Densities of states near the Fermi level: results for crystals that contain copper

The table below lists densities of states near the Fermi level for 11 crystals that contain copper, calculated with PW91 in GPAW. Geometries come from an earlier relaxation with PBEsol. Mean atomic mass comes directly from the chemical formula, not from the calculations.

```
crystal,structure,DOS within 0.2 eV of the Fermi level (states/eV per atom),mean atomic mass (u)
HfCu,Cm,0.85,121.02
TlCu2Se2,I4/mmm,0.46,97.88
Ga2CoCu,Heusler,0.51,65.48
CoCu,WC type,0.98,61.24
CoCu,CsCl type,0.85,61.24
Al2Ni2CuRu,P-4m2,0.82,55.99
TiAlCoCu,P4mm,0.71,49.33
Al3CoCu2,Fmm2,0.49,44.50
Al2CoCu,P4/mmm,0.42,44.11
Al3Ni2Cu,Pm,0.42,43.65
Al3Cu2,P-3m1,0.26,41.61
```

Of all entries, CoCu (WC type) shows the highest density of states near the Fermi level and Al3Cu2 the lowest: 0.98 states/eV per atom against 0.26 states/eV per atom. Mean atomic mass generally follows density of states near the Fermi level: crystals whose density of states near the Fermi level is higher mostly have a higher mean atomic mass. Al2Ni2CuRu and TlCu2Se2 do not fit this pattern. Density of states near the Fermi level is higher for Al2Ni2CuRu (0.82 states/eV per atom against 0.46 states/eV per atom), while its mean atomic mass is lower (55.99 u against 97.88 u). Of the crystals, 6 contain aluminium. Their density of states near the Fermi level averages 0.52 states/eV per atom, against 0.73 states/eV per atom for the remainder.